Single layers: band gap, effective hole mass and effective electron mass

The table below covers 6 single layers. The band gap, effective hole mass and effective electron mass in it were calculated with revTPSS, using VASP. We took the structures as relaxed with PBE and then ran the calculations on them.

| crystal | band gap (eV) | hole mass (mₑ) | electron mass (mₑ) |
|---|---|---|---|
| Sn3Se5S | 0.97 | 0.41 | 0.3 |
| SnBiSbTe4 | 0.74 | 0.45 | 0.1 |
| LaSnSbTe4 | 0.71 | 0.29 | 0.3 |
| Zr3Se5S | 0.66 | 0.20 | 0.4 |
| ScSnSbTe4 | 0.64 | 0.21 | 0.2 |
| YSnSbTe4 | 0.63 | 0.23 | 0.2 |

The band gap spans from 0.63 eV for YSnSbTe4 up to 0.97 eV for Sn3Se5S. Now compare band gap with effective hole mass: crystals with a larger band gap mostly have a larger effective hole mass too. Not every crystal fits, though. Zr3Se5S has a band gap of 0.66 eV against 0.63 eV for YSnSbTe4, but its effective hole mass, at 0.20 mₑ, is smaller than the 0.23 mₑ of YSnSbTe4.